### Results for crystals of space group R-3m that contain fluorine: band gap, volume per atom and density

Using GPAW, the band gap, volume per atom and density of 14 crystals of space group R-3m that contain fluorine were calculated with PBE. The results are tabulated below. No calculation is involved in the mean atomic mass, which is fixed by the formula.

| crystal | mean atomic mass (u) | band gap (eV) | volume per atom (Å³) | density (g/cm³) |
|---|---|---|---|---|
| Cs2IF | 102.9 | 3.580 | 41.9 | 4.080 |
| BaPbCl2F2 | 75.6 | 3.549 | 26.9 | 4.665 |
| CsKF2 | 52.5 | 5.623 | 24.0 | 3.628 |
| CsAuF2 | 92.0 | 0.412 | 21.0 | 7.280 |
| Ag2IF | 90.4 | 0.000 | 20.7 | 7.242 |
| BaPbF6 | 57.3 | 3.064 | 16.5 | 5.768 |
| KNaF2 | 25.0 | 5.958 | 16.2 | 2.565 |
| SrCaF4 | 33.9 | 6.768 | 15.4 | 3.667 |
| YAgF4 | 45.5 | 2.376 | 15.2 | 4.951 |
| BaGeF6 | 40.5 | 5.543 | 14.6 | 4.592 |
| NaYF4 | 31.3 | 6.789 | 14.3 | 3.632 |
| NaAsF4 | 29.0 | 3.817 | 13.0 | 3.690 |
| InCuF4 | 42.4 | 0.000 | 12.9 | 5.462 |
| NaPF4 | 21.7 | 3.139 | 12.3 | 2.919 |

Crystals with a higher density mostly have a smaller band gap. An exception is seen for BaGeF6 and NaPF4: BaGeF6 has the higher density of the two (4.592 g/cm³ against 2.919 g/cm³), yet its band gap is larger (5.543 eV against 3.139 eV). Values of band gap of 6.789 eV for NaYF4 and 3.817 eV for NaAsF4 are found, despite nearly equal values of density of 3.632 g/cm³ and 3.690 g/cm³. Slightly too large volumes, and hence slightly too low densities, are usually given by PBE.